For 15 crystals of space group R3m, we calculated the elastic constant C11, volume per atom and Young's modulus with PET-OMat-S, using UPET. The results are collected in the table that follows.

| crystal | C11 (GPa) | volume per atom (Å³) | Young's modulus (GPa) |
|---|---|---|---|
| Mn2CdPdSb2 | 79.3 | 22.7 | 22.1 |
| Hg5TeSeS3 | 58.6 | 29.6 | 36.8 |
| NiSnAs2 | 90.8 | 23.4 | 41.4 |
| GePb2C | 63.2 | 26.1 | 43.3 |
| In5Sb3As2 | 68.6 | 33.7 | 48.1 |
| SrZrPI | 79.7 | 27.5 | 57.1 |
| SiGeSn3 | 84.2 | 30.5 | 67.7 |
| Mn2CoAgSb2 | 127.2 | 19.2 | 83.3 |
| AlGa4As5 | 119.2 | 23.8 | 96.0 |
| VGa3O7 | 182.7 | 12.5 | 132.3 |
| Al2Co2Cu3 | 202.4 | 12.4 | 133.0 |
| TiCoNiSi3 | 230.4 | 13.8 | 159.2 |
| Hf2Nb2N3 | 361.7 | 12.8 | 250.8 |
| Ge2SnN4 | 379.1 | 11.4 | 300.2 |
| Zr2Ti2CN3 | 431.2 | 11.1 | 365.1 |

Of all the crystals in the table, Zr2Ti2CN3 has the highest elastic constant C11, at 431.2 GPa, and Hg5TeSeS3 has the lowest, at 58.6 GPa. There is a general tendency in the table for a higher elastic constant C11 to go along with a higher Young's modulus. Compare Mn2CdPdSb2 and GePb2C: the elastic constant C11 is higher for Mn2CdPdSb2 (79.3 GPa, against 63.2 GPa), while the Young's modulus is lower (22.1 GPa, against 43.3 GPa). Of the crystals in the table, 3 contain nitrogen. Their mean elastic constant C11 is 390.7 GPa, against 115.5 GPa for the others.